For 15 crystals that contain sulfur, the maximum atomic spin moments listed here were obtained from calculations with PBEsol, carried out in GPAW. The crystal structures had previously been relaxed with PBE+D3(BJ), and these calculations were made on the relaxed structures. The column of mean atomic mass is derived from the chemical formulae rather than from the calculations.

| crystal | structure | mean atomic mass (u) | max. spin moment of an atom (μB) |
|---|---|---|---|
| Sc2CuSeS3 | P-6m2 | 46.94 | 0.00 |
| VSnS4 | P3m1 | 49.65 | 1.04 |
| TiVSe2S2 | P2/m | 53.48 | 0.00 |
| RuS2 | CdI2 type | 55.06 | 0.20 |
| VSn3S8 | P2/m | 55.30 | 0.71 |
| VSnSeS3 | P3m1 | 57.47 | 1.16 |
| V2Sn3Se2S8 | P3m1 | 58.16 | 1.20 |
| VSn4SeS9 | P3m1 | 59.55 | 1.20 |
| VWS4 | P-3m1 | 60.50 | 0.29 |
| NbReMo2S8 | P-6m2 | 60.62 | 0.28 |
| ReMo2SnS8 | P-6m2 | 62.78 | 0.28 |
| ReMo2S6 | P3m1 | 63.39 | 0.18 |
| TaReS4 | P-6m2 | 82.57 | 0.00 |
| ReMoSe2S2 | P-6m2 | 84.04 | 0.00 |
| VW3Se4S4 | P-6m2 | 87.22 | 0.47 |

The values of the maximum atomic spin moment and those of the mean atomic mass vary independently of one another, as far as this table shows.